**Surface energy relative to the bulk and H2 and band gap of films with (110) faces**

The surface energy relative to the bulk and H2 and band gap of 6 films with (110) faces were calculated with CP2K at the LDA level and are collected in the table.

| crystal | crystal structure | film | surface energy against bulk and H2 (J/m²) | band gap (eV) |
|---|---|---|---|---|
| Si(110) | diamond | 5.8 Å, H-capped | 0.0 | 1.462 |
| SiGe2Sn(110) | I-42d | 6.3 Å, H-capped | 0.2 | 1.453 |
| Sn(110) | diamond | 7.1 Å, H-capped | 0.3 | 0.952 |
| GeSn(110) | zinc blende | 8.6 Å, H-capped | 0.3 | 0.889 |
| SiGe(110) | zinc blende | 15.7 Å, H-capped | 0.1 | 0.802 |
| Ge(110) | Ia-3 | 7.3 Å, H-capped | 0.1 | 0.704 |

The surface energy relative to the bulk and H2 and the band gap do not appear to be related here in any clear way.